Calculated density of states near the Fermi level, formation energy and volume per atom of crystals that contain tungsten

For 12 crystals that contain tungsten, we calculated the density of states near the Fermi level, formation energy and volume per atom with SCAN as implemented in VASP.

| crystal | structure | DOS within 0.2 eV of the Fermi level (states/eV per atom) | formation energy (eV/atom) | volume per atom (Å³) |
|---|---|---|---|---|
| TaCo6W | P-6m2 | 0.9 | -0.0266 | 11.27 |
| WMo3 | P2/m | 0.5 | -0.0071 | 15.61 |
| TaWSi2Ge2 | P4mm | 0.2 | -0.1725 | 14.55 |
| AlWO4 | Cmmm | 0.1 | -2.6932 | 9.83 |
| HfVWC2 | R3m | 0.3 | -0.4629 | 11.83 |
| WMoSi2Ge2 | Cm | 0.1 | -0.1966 | 14.07 |
| Rh2WMo | P4/mmm | 0.4 | -0.1961 | 14.29 |
| TaWC2 | P4/mmm | 0.4 | -0.1164 | 10.63 |
| ZrWSi | P3m1 | 0.5 | 0.0814 | 17.93 |
| V2W3N5 | P-6m2 | 0.4 | -0.6690 | 9.52 |
| Zr2W3N5 | P-6m2 | 0.3 | -0.8229 | 10.92 |
| TiWSi4 | Amm2 | 0.5 | -0.1450 | 13.79 |

A higher formation energy generally goes with a higher density of states near the Fermi level, although not in every case. TaWSi2Ge2 and V2W3N5 run against this tendency. TaWSi2Ge2 has the higher formation energy of the two (-0.1725 eV/atom against -0.6690 eV/atom), yet its density of states near the Fermi level is lower (0.2 states/eV per atom against 0.4 states/eV per atom). A further exception is found for WMoSi2Ge2 relative to Zr2W3N5. Its formation energy of -0.1966 eV/atom is higher than the value of -0.8229 eV/atom for Zr2W3N5. Its density of states near the Fermi level, however, is lower, at 0.1 states/eV per atom compared with 0.3 states/eV per atom. The formation energy is highest for ZrWSi and lowest for AlWO4.